Here you find calculated density and volume per atom for 9 crystals that contain carbon. The method is PBE, and the program is VASP 6.6.1.

```json
[
  {"crystal": "W5C (I4/m)", "density (g/cm³)": 17.7, "volume per atom (Å³)": 14.55},
  {"crystal": "WC (P6/mmm)", "density (g/cm³)": 13.0, "volume per atom (Å³)": 12.52},
  {"crystal": "TaMo2C3 (P-3m1)", "density (g/cm³)": 10.6, "volume per atom (Å³)": 10.70},
  {"crystal": "Ti3AlC2 (P6_3/mmc)", "density (g/cm³)": 4.2, "volume per atom (Å³)": 12.77},
  {"crystal": "SnC4 (Im-3m)", "density (g/cm³)": 4.2, "volume per atom (Å³)": 13.32},
  {"crystal": "P5C (P6/mmm)", "density (g/cm³)": 3.6, "volume per atom (Å³)": 12.83},
  {"crystal": "Si2B2C (P6_3/mmc)", "density (g/cm³)": 3.4, "volume per atom (Å³)": 8.76},
  {"crystal": "BC (zinc blende)", "density (g/cm³)": 2.8, "volume per atom (Å³)": 6.79},
  {"crystal": "Ca3C (Cu3Au type)", "density (g/cm³)": 2.4, "volume per atom (Å³)": 23.21}
]
```

Knowing the density of a crystal in this table does not help you guess its volume per atom. To get the density, divide the mean atomic mass by the volume per atom. Use u and Å³, then multiply by 1.6605. The result is in g/cm³. Ca3C has the lowest density of all entries. W5C has the highest density.